# Computed minimum direct gap and volume per atom for crystals of space group Pm

The table covers 9 crystals of space group Pm. Their minimum direct gap and volume per atom were obtained from calculations with PBE in VASP. The mean atomic mass is not a result of the calculations. It follows from the formula.

```
crystal     minimum direct gap (eV)  mean atomic mass (u)  volume per atom (Å³)
YAlB2N4                        1.20                    24                10.594
SiGeSn2O8                      1.18                    39                10.692
HfSiGeN4                       2.06                    48                13.352
ScIn3N4                        0.66                    56                15.706
Ca2ZnCdO4                      1.62                    40                16.131
HfSn2N4                        0.66                    67                16.664
Zn7HgSe4S4                     1.01                    69                22.660
Ga3AlAs4                       0.45                    67                23.686
Cd4Te2SeS                      0.33                   102                31.959
```

Crystals with a larger volume per atom tend to have a smaller minimum direct gap. HfSiGeN4 and YAlB2N4 do not follow this: HfSiGeN4 has the larger volume per atom (13.352 Å³ against 10.594 Å³), but its minimum direct gap is larger (2.06 eV against 1.20 eV).